**Computed values of net spin moment per atom, volume per atom and formation energy: crystals of space group Ama2**

This table contains calculated net spin moment per atom, volume per atom and formation energy for 6 crystals of space group Ama2. Method: PBE. Program: VASP 6.6.1.

```
crystal    net moment per atom (μB)  volume per atom (Å³)  formation energy (eV/atom)
YCo3As3                        0.00                  16.9                      -0.437
VFe2Sn                         0.96                  14.5                       0.034
MgCuO2                         0.23                  12.6                      -1.481
Zr10Cr3Ge                      0.00                  20.6                      -0.015
Ba2Mn3Ir                       0.00                  24.1                       0.296
Mn2FeGe                        1.25                  11.9                      -0.085
```

Crystals with a larger net spin moment per atom tend to have a smaller volume per atom. The tendency does not hold in every case. Compare VFe2Sn and MgCuO2: the former has the larger net spin moment per atom (0.96 μB against 0.23 μB), but its volume per atom is larger (14.5 Å³ against 12.6 Å³).